# Computed band gap and electron affinity of selected films with (010) faces

The following values of the band gap and electron affinity refer to 14 films with (010) faces and were obtained from HSEsol calculations performed with VASP. Relaxation of the crystal structures had been carried out beforehand with PBEsol.

```
crystal        crystal structure                   film  band gap (eV)  electron affinity (eV)
HfTiO4(010)             P2_12_12                  7.6 Å           4.18                    3.43
CaF2(010)                      –  7 Å, F at the surface           8.43                    1.06
TiSiN2O(010)                  Cc                  5.8 Å           3.21                    2.89
Ge2SeS(010)                   Cm                  7.7 Å           1.25                    3.99
Hg5Te4Se(010)                 Cm                  9.1 Å           1.22                    4.27
Al3SbAs2(010)               Imm2                 12.4 Å           1.11                    4.22
HfTiSe4(010)                  Pc                 19.4 Å           0.84                    5.33
Si2Ge3Sn(010)               Imm2        6.1 Å, H-capped           1.57                    3.12
SiGeN2O(010)                  Cm                  7.5 Å           3.06                    4.38
NaLiH4N2(010)               Fdd2                  8.4 Å           3.58                    1.42
Si3GeC2(010)                  Cc                 15.1 Å           0.31                    4.95
RuP2(010)                   Pnnm                 11.7 Å           1.06                    4.90
In3Sb2P(010)                Imm2                 13.4 Å           0.97                    4.03
PdSeS(010)                Pca2_1                 17.1 Å           0.21                    5.30
```

Among the crystals listed, CaF2(010) has the largest band gap, at 8.43 eV, and PdSeS(010) the smallest, at 0.21 eV. Taken as a whole, the data suggest that a larger band gap is usually accompanied by a smaller electron affinity. SiGeN2O(010) and In3Sb2P(010) illustrate that the relation is not strict: SiGeN2O(010) has the larger band gap of the two (3.06 eV against 0.97 eV), yet the larger electron affinity (4.38 eV against 4.03 eV).